The minimum direct gaps were calculated for 12 crystals of four elements. The method is WC. The program is GPAW 26.7.0. The geometries used here were relaxed with another method, PBEsol. Mean atomic mass is fixed by the formula. It is not an output of the calculations.

\begin{tabular}{lrrr}
\hline
crystal & structure & mean atomic mass (u) & minimum direct gap (eV) \\
\hline
HfZnCu2Se4 & I-4 & 86 & 1.33 \\
Zn6Te3Se2S & Pm & 80 & 0.92 \\
Ba2LaSbO6 & R-3 & 63 & 4.10 \\
Zr2ZnPbO6 & P4/mmm & 55 & 0.24 \\
Rb2AgPO4 & P2\_1/m & 47 & 2.18 \\
Zr2HfTiO8 & C2/m & 45 & 2.50 \\
ScInCu2O4 & C2/m & 44 & 1.25 \\
LuAlGa2O6 & R3 & 44 & 3.27 \\
B5Sb2AsN2 & C2 & 40 & 0.81 \\
SiGeSnN4 & Cm & 39 & 1.09 \\
Al2GaInN4 & Pm & 37 & 1.65 \\
Al2BAsP2 & P3m1 & 34 & 1.20 \\
\hline
\end{tabular}

The mean atomic mass varies without a clear pattern as the minimum direct gap changes. The minimum direct gap is largest for Ba2LaSbO6 (4.10 eV) and smallest for Zr2ZnPbO6 (0.24 eV).